## Densities of states near the Fermi level of crystals that contain silicon

We calculated the densities of states near the Fermi level of 11 crystals that contain silicon. The method was PBE, and the program was the unnamed code. Before these calculations, all structures had been relaxed with PBEsol. The mean atomic mass is not a calculated result. It follows from the formula.

| crystal | mean atomic mass (u) | DOS within 0.2 eV of the Fermi level (states/eV per atom) |
|---|---|---|
| Co2NiSi6 (P-3m1) | 38 | 0.228 |
| Co2PdSi6 (P-3m1) | 44 | 0.250 |
| Co2IrSi6 (P-3m1) | 53 | 0.323 |
| Co2PtSi6 (P-3m1) | 53 | 0.255 |
| Ni2SiGe (P2_1/m) | 55 | 0.291 |
| Co2SiGe (P2_1/m) | 55 | 0.572 |
| Pd4Si3Ge (Pm) | 73 | 0.280 |
| Ru2SiGe (P2_1/m) | 76 | 0.684 |
| Pd2SiGe (P2_1/m) | 78 | 0.285 |
| Pt4Si3Ge (Pm) | 117 | 0.236 |
| Pt2SiGe (P2_1/m) | 123 | 0.249 |

The density of states near the Fermi level is highest for Ru2SiGe (0.684 states/eV per atom) and lowest for Co2NiSi6 (0.228 states/eV per atom). The mean atomic mass does not follow the density of states near the Fermi level in any clear way here. The series Ni2SiGe 0.291 states/eV per atom, Pd2SiGe 0.285 states/eV per atom, Pt2SiGe 0.249 states/eV per atom replaces one element by heavier members of its group. The density of states near the Fermi level falls each time. Compare Co2PdSi6 with Pt2SiGe. Their density of states near the Fermi level is close, 0.250 states/eV per atom and 0.249 states/eV per atom. But the mean atomic mass is 44 u for Co2PdSi6 and 123 u for Pt2SiGe.